Crystals that contain phosphorus: calculated elastic constant C13 and minimum optical phonon frequency

The table below lists the elastic constant C13 and minimum optical phonon frequency of 17 crystals that contain phosphorus, all calculated with PET-MAD-S 1.6 in UPET 0.3.1.

| crystal | structure | C13 (GPa) | min. optical phonon at Γ (cm⁻¹) |
|---|---|---|---|
| SrPdP | P6_3/mmc | 41.3 | 71 |
| Si3P4 | P31c | 32.5 | 62 |
| AlGaInP3 | I4mm | 36.3 | 55 |
| AlGa5As2P4 | P3m1 | 26.6 | 41 |
| In4Sb3P | P-4m2 | 37.8 | 41 |
| Rb4PBr | P-6m2 | 3.9 | 17 |
| Cu2PBr | R3m | 58.9 | 57 |
| ScTaP2 | P-3m1 | 91.3 | 105 |
| Al7InP8 | R3m | 38.6 | 41 |
| AlBSbP | P3m1 | 29.7 | 99 |
| AlIn5P6 | P3m1 | 34.9 | 35 |
| Li2SbPO6 | R-3 | 136.6 | 169 |
| B5P2N3 | R3m | 95.6 | 182 |
| Na3Li3P2 | P3m1 | 4.3 | 74 |
| In7Sb2As4P | R3m | 30.9 | 23 |
| Rb4PCl | P-6m2 | 4.3 | 33 |
| V3WP4 | P-3m1 | 143.6 | 110 |

The elastic constant C13 and the minimum optical phonon frequency broadly go together: where the elastic constant C13 is higher, the minimum optical phonon frequency is usually higher as well. Compare In4Sb3P with Na3Li3P2. Although In4Sb3P has the higher elastic constant C13 (37.8 GPa versus 4.3 GPa), its minimum optical phonon frequency of 41 cm⁻¹ is lower than that of Na3Li3P2, which is 74 cm⁻¹. The minimum optical phonon frequency is highest for B5P2N3 (182 cm⁻¹) and lowest for Rb4PBr (17 cm⁻¹). The 5 crystals that contain indium have a mean minimum optical phonon frequency of 39 cm⁻¹, the others one of 85 cm⁻¹.